The following table summarises calculated formation energy, density and mean nearest-neighbour distance for 15 crystals that contain titanium, obtained with PBEsol in SIESTA. The mean atomic mass listed in the table is obtained from the formula, not from the calculations.

| crystal | structure | formation energy (eV/atom) | mean atomic mass (u) | density (g/cm³) | mean nearest-neighbour distance (Å) |
|---|---|---|---|---|---|
| TiAl3WSn | Fdd2 | 0.0711 | 71.89 | 6.1 | 2.6804 |
| HfTiSi | P4/nmm | -0.8055 | 84.81 | 8.4 | 2.6740 |
| Ti2ZnNi | P4/mmm | -0.2832 | 54.95 | 6.6 | 2.5978 |
| TiZn2 | P6_3/mmc | -0.2953 | 59.54 | 6.9 | 2.5801 |
| HfTiW2Si4 | Pm | -0.4274 | 88.30 | 9.9 | 2.5149 |
| TiMn2 | P6_3/mmc | -0.3211 | 52.58 | 7.2 | 2.4418 |
| TiNiSi2 | Pmmn | -0.5733 | 40.68 | 5.2 | 2.3788 |
| Ti2GaC | P6_3/mmc | -0.8614 | 44.37 | 5.5 | 2.2766 |
| HfTi2NbN4 | Pmm2 | -1.9735 | 52.89 | 8.6 | 2.1323 |
| ZrTiPb2O6 | Pmm2 | -2.6248 | 64.95 | 8.0 | 2.0482 |
| Hf2TiMoO8 | P2 | -3.0326 | 52.40 | 6.7 | 1.9875 |
| HfTiH4 | P4/mmm | -0.6661 | 38.40 | 8.2 | 1.9456 |
| TiRu3O8 | Immm | -1.6320 | 39.92 | 6.4 | 1.9310 |
| HfTiO4 | I4_1/a | -3.5552 | 48.39 | 7.7 | 1.8955 |
| TiWO5 | Pmn2_1 | -2.6426 | 44.53 | 5.7 | 1.8110 |

At 2.6804 Å, the mean nearest-neighbour distance of TiAl3WSn is largest among these crystals, and at 1.8110 Å, that of TiWO5 is smallest. The formation energy and the mean nearest-neighbour distance broadly rise together. Where the formation energy is higher, the mean nearest-neighbour distance is usually larger too. The trend does not hold for every pair. For TiMn2 the formation energy is -0.3211 eV/atom, higher than the -0.8055 eV/atom of HfTiSi, but the mean nearest-neighbour distance of TiMn2 is 2.4418 Å, which is smaller than the 2.6740 Å found for HfTiSi.

Calculations of this kind do not show whether all of these crystals can actually be made, and some of them exist only on paper.